# A table of mean nearest-neighbour distance and minimum direct gap for films with (100) faces that contain nitrogen

We calculated the mean nearest-neighbour distance and minimum direct gap of 9 films with (100) faces that contain nitrogen with PBEsol, using Quantum ESPRESSO, and list them in the table.

\begin{tabular}{lrrrr}
\hline
crystal & crystal structure & film & mean nearest-neighbour distance (Å) & minimum direct gap (eV) \\
\hline
Sc3In2N5(100) & C2/m & 14.0 Å & 2.1356 & 0.26 \\
YScInN3(100) & C2/m & 9.8 Å & 2.1489 & 0.83 \\
Sc2InN3(100) & C2/m & 20.4 Å & 2.2220 & 0.90 \\
Sc2AlN3(100) & Cmc2\_1 & 16.0 Å & 1.9652 & 0.93 \\
Sc3InN4(100) & I4/mmm & 11.3 Å & 2.1992 & 1.22 \\
GaAlN2(100) & P-4m2 & 11.0 Å & 1.8813 & 2.23 \\
MgSiN2(100) & Pna2\_1 & 5.3 Å & 1.7448 & 2.43 \\
Al2B3N5(100) & C2 & 6.3 Å & 1.5338 & 3.30 \\
LiSiNO(100) & Pca2\_1 & 7.8 Å & 1.6889 & 3.60 \\
\hline
\end{tabular}

At 3.60 eV, the minimum direct gap of LiSiNO(100) is the largest in the table. At the other end stands Sc3In2N5(100), whose minimum direct gap of 0.26 eV is the smallest. Crystals with a larger mean nearest-neighbour distance tend to have a smaller minimum direct gap. One exception is Sc2InN3(100), which has a larger mean nearest-neighbour distance than Sc3In2N5(100) (2.2220 Å against 2.1356 Å) but a larger minimum direct gap (0.90 eV against 0.26 eV). Averaged over the 5 crystals that contain scandium, the minimum direct gap comes to 0.83 eV. For the remaining crystals the mean is 2.89 eV.